This brief covers 8 single layers. For each, it gives ionisation energy and minimum direct gap. The values come from RPBE calculations run in GPAW 26.7.0. These calculations start from structures relaxed with PBE+D3(BJ).

```
crystal  ionisation energy (eV)  minimum direct gap (eV)
InS                       6.342                     2.02
ZrS2                      6.282                     1.56
SnSe2                     5.891                     1.19
MoS2                      5.861                     1.77
Bi2Se3                    5.846                     1.33
HfSeS                     5.661                     1.66
WSe2                      4.957                     1.67
WTeS                      4.562                     1.48
```

At the top of the minimum direct gap range is InS, with 2.02 eV. At the bottom is SnSe2, with 1.19 eV. There is no clear pattern between the ionisation energy and the minimum direct gap in this data. InS and ZrS2 have nearly the same ionisation energy: 6.342 eV and 6.282 eV. Their minimum direct gaps differ clearly: 2.02 eV and 1.56 eV. Mean minimum direct gap: 1.70 eV for the 5 crystals that contain sulfur, 1.40 eV for all others.